# The band gap, mean nearest-neighbour distance and effective hole mass of crystals of three elements

Using VASP 6.6.1 and r2SCAN, I worked out the band gap, mean nearest-neighbour distance and effective hole mass of 11 crystals of three elements. The results are gathered in the table. Unlike the other values, the mean atomic mass comes straight from the chemical formula.

```json
[
  {"crystal": "In3AsP2", "structure": "Cc", "band gap (eV)": 0.70, "mean nearest-neighbour distance (Å)": 2.5701, "mean atomic mass (u)": 80, "hole mass (mₑ)": 0.12},
  {"crystal": "Ca2ZnAs2", "structure": "I4/mmm", "band gap (eV)": 0.53, "mean nearest-neighbour distance (Å)": 2.5471, "mean atomic mass (u)": 59, "hole mass (mₑ)": 0.37},
  {"crystal": "Zn2CdS3", "structure": "Cmc2_1", "band gap (eV)": 2.28, "mean nearest-neighbour distance (Å)": 2.3697, "mean atomic mass (u)": 57, "hole mass (mₑ)": 0.46},
  {"crystal": "VAg3O4", "structure": "I-42m", "band gap (eV)": 0.82, "mean nearest-neighbour distance (Å)": 1.9494, "mean atomic mass (u)": 55, "hole mass (mₑ)": 1.51},
  {"crystal": "TiAl2Ru", "structure": "F-43m", "band gap (eV)": 0.62, "mean nearest-neighbour distance (Å)": 2.6490, "mean atomic mass (u)": 51, "hole mass (mₑ)": 0.59},
  {"crystal": "Y2AlN3", "structure": "C2/m", "band gap (eV)": 1.06, "mean nearest-neighbour distance (Å)": 2.1744, "mean atomic mass (u)": 41, "hole mass (mₑ)": 0.38},
  {"crystal": "Si3SnC2", "structure": "P321", "band gap (eV)": 1.12, "mean nearest-neighbour distance (Å)": 1.9229, "mean atomic mass (u)": 38, "hole mass (mₑ)": 0.32},
  {"crystal": "MgZn3O4", "structure": "Pmc2_1", "band gap (eV)": 1.77, "mean nearest-neighbour distance (Å)": 1.9678, "mean atomic mass (u)": 36, "hole mass (mₑ)": 0.88},
  {"crystal": "YAlO3", "structure": "P3m1", "band gap (eV)": 3.51, "mean nearest-neighbour distance (Å)": 1.9518, "mean atomic mass (u)": 33, "hole mass (mₑ)": 1.33},
  {"crystal": "Li5SbO5", "structure": "C2/m", "band gap (eV)": 3.91, "mean nearest-neighbour distance (Å)": 1.9596, "mean atomic mass (u)": 21, "hole mass (mₑ)": 1.37},
  {"crystal": "LiCO2", "structure": "P2_1/c", "band gap (eV)": 3.71, "mean nearest-neighbour distance (Å)": 1.4444, "mean atomic mass (u)": 13, "hole mass (mₑ)": 1.77}
]
```

Crystals with a larger effective hole mass mostly turn out to have a lower mean atomic mass. The tendency does not hold for Zn2CdS3 compared with Si3SnC2. Although the effective hole mass of Zn2CdS3 is larger (0.46 mₑ against 0.32 mₑ), its mean atomic mass, 57 u, is higher than the 38 u of Si3SnC2. LiCO2 has the largest effective hole mass here (1.77 mₑ), while In3AsP2 sits at the other end with 0.12 mₑ.